# Density, elastic constant C11 and minimum optical phonon frequency in crystals of space group P-6m2

The following table contains the density, elastic constant C11 and minimum optical phonon frequency of 9 crystals of space group P-6m2. None of the values are measured. They were obtained from calculations with MACE-MPA-0 in MACE.

```json
[
  {"crystal": "AlGaIn2Se6", "density (g/cm³)": 5.3, "C11 (GPa)": 77.79, "min. optical phonon at Γ (cm⁻¹)": -81.91},
  {"crystal": "La2GaInNi8", "density (g/cm³)": 8.2, "C11 (GPa)": 173.09, "min. optical phonon at Γ (cm⁻¹)": 29.78},
  {"crystal": "RbPb2AsBr2", "density (g/cm³)": 5.8, "C11 (GPa)": 33.89, "min. optical phonon at Γ (cm⁻¹)": 32.34},
  {"crystal": "Y2AgAuO4", "density (g/cm³)": 6.6, "C11 (GPa)": 158.44, "min. optical phonon at Γ (cm⁻¹)": 38.72},
  {"crystal": "TiTa6SiC4", "density (g/cm³)": 12.7, "C11 (GPa)": 423.10, "min. optical phonon at Γ (cm⁻¹)": 41.06},
  {"crystal": "AlGaW4C2", "density (g/cm³)": 13.5, "C11 (GPa)": 327.98, "min. optical phonon at Γ (cm⁻¹)": 53.51},
  {"crystal": "BaCaZn2Ge2", "density (g/cm³)": 5.0, "C11 (GPa)": 99.28, "min. optical phonon at Γ (cm⁻¹)": 63.48},
  {"crystal": "CaPbO2", "density (g/cm³)": 7.2, "C11 (GPa)": 139.52, "min. optical phonon at Γ (cm⁻¹)": 84.65},
  {"crystal": "MnFe2Co", "density (g/cm³)": 8.5, "C11 (GPa)": 260.92, "min. optical phonon at Γ (cm⁻¹)": 86.81}
]
```

In general, the elastic constant C11 is higher where the density is higher, with some exceptions. A case that does not fit is that of RbPb2AsBr2 and BaCaZn2Ge2. The density is 5.8 g/cm³ for RbPb2AsBr2 and 5.0 g/cm³ for BaCaZn2Ge2, and the elastic constant C11 is 33.89 GPa and 99.28 GPa, so the crystal with the higher density here has the lower elastic constant C11. Of all the entries, BaCaZn2Ge2 shows the lowest density and AlGaW4C2 the highest, with values of 5.0 g/cm³ and 13.5 g/cm³ respectively. In the table of phonon frequencies, a negative value stands for an imaginary frequency. An imaginary frequency means that the structure is not stable in this form.